The table lists maximum gap near the Fermi level, change in volume per atom and distance to the site's neighbours for 8 point defects in crystals that contain aluminium, calculated with PBEsol in GPAW.

\begin{tabular}{lrrrrr}
\hline
crystal & crystal structure & defect & max. gap near the Fermi level (eV) & change in volume (\%) & mean distance to neighbours (Å) \\
\hline
Al3GaIn3As7 & R3m & Ge-doped, cell of 42 atoms & 0.29 & 0.09 & 2.468 \\
Al2AsP & Cm & 11.1\% Te, −3.6\% biaxial strain in the (11-20) plane & 0.55 & 1.02 & 2.628 \\
Al2In2AsP3 & Pm & Te-doped, cell of 32 atoms & 0.86 & 1.61 & 2.753 \\
Al3As2P & P3m1 & 8.33\% Sn & 1.05 & 1.59 & 2.599 \\
AlP & wurtzite & 12.5\% Sn & 1.07 & 3.05 & 2.553 \\
Al5InN6 & Cm & Pb-doped, cell of 24 atoms & 1.26 & 5.22 & 2.256 \\
Al2InP3 & I-4m2 & Ge-doped, cell of 30 atoms & 1.42 & -1.35 & 2.394 \\
AlBO3 & R-3c & Ni-doped, cell of 40 atoms & 3.85 & 0.29 & 1.961 \\
\hline
\end{tabular}

Of all entries, Ni-doped AlBO3 has the largest maximum gap near the Fermi level at 3.85 eV, while Ge-doped Al3GaIn3As7 has the smallest at 0.29 eV. The maximum gap near the Fermi level tends to fall as the distance to the site's neighbours rises, with some exceptions. The comparison between Te-doped Al2In2AsP3 and Ge-doped Al3GaIn3As7 breaks the pattern. The distance to the site's neighbours is 2.753 Å for Te-doped Al2In2AsP3 and 2.468 Å for Ge-doped Al3GaIn3As7, but the maximum gap near the Fermi level of Te-doped Al2In2AsP3, 0.86 eV, is larger than the 0.29 eV found for Ge-doped Al3GaIn3As7. Of the entries, 4 contain arsenic. Their maximum gap near the Fermi level averages 0.69 eV, that of the others 1.90 eV.